### Calculated density, effective hole mass and mean nearest-neighbour distance of crystals that contain magnesium

Listed below are 9 crystals that contain magnesium together with their density, effective hole mass and mean nearest-neighbour distance, as calculated in VASP at the TPSS level.

\begin{tabular}{lrrrr}
\hline
crystal & structure & density (g/cm³) & hole mass (mₑ) & mean nearest-neighbour distance (Å) \\
\hline
MgSn2TeO6 & Fm-3m & 6.420 & 0.54 & 2.1163 \\
MgHgTeSe & R3m & 5.646 & 0.12 & 2.7159 \\
MgZnCd8Se10 & Pm & 5.142 & 0.24 & 2.6279 \\
MgZn3O4 & I-42m & 4.887 & 0.63 & 1.9791 \\
Mg2HgSeS2 & P3m1 & 4.271 & 0.30 & 2.5208 \\
MgSnSbP & I2\_12\_12\_1 & 4.109 & 0.17 & 2.6419 \\
Mg3ZnTe4 & P-43m & 4.095 & 0.37 & 2.7325 \\
Mg2AlAgSe4 & I-42m & 4.002 & 1.60 & 2.4872 \\
MgSnAsP & I2\_12\_12\_1 & 3.861 & 0.23 & 2.5735 \\
\hline
\end{tabular}

There is a tendency, rather than a strict rule, for a larger effective hole mass to accompany a smaller mean nearest-neighbour distance. One case running against this is Mg3ZnTe4, whose effective hole mass (0.37 mₑ) exceeds that of MgSnAsP (0.23 mₑ) while its mean nearest-neighbour distance (2.7325 Å) is larger than that of MgSnAsP (2.5735 Å).